## Young's modulus, formation energy and minimum direct gap for a set of crystals that contain lanthanum

Consider 6 crystals that contain lanthanum. For each of them, Young's modulus, formation energy and minimum direct gap were calculated with LDA, using CP2K, and the results are collected in the table.

```
crystal,Young's modulus (GPa),formation energy (eV/atom),minimum direct gap (eV)
La2Se3 (R-3m),27.4,-1.848,2.0
LaSc2S4I (P4/mmm),41.0,-1.956,0.4
CsLaTe2 (R-3m),42.9,-1.507,1.8
LaYS3 (P3m1),56.0,-2.230,1.9
La2SnPbO6 (R-3),110.1,-2.566,2.6
LaAlO3 (cubic perovskite),370.2,-3.659,3.4
```

Reading down the column, LaAlO3 has the highest Young's modulus, 370.2 GPa, and La2Se3 the lowest, 27.4 GPa. Young's modulus and formation energy tend to move in opposite directions here, a higher Young's modulus mostly coming with a lower formation energy. CsLaTe2 runs against this trend. Its Young's modulus is higher than that of La2Se3 (42.9 GPa against 27.4 GPa), yet its formation energy is higher (−1.507 eV/atom against −1.848 eV/atom).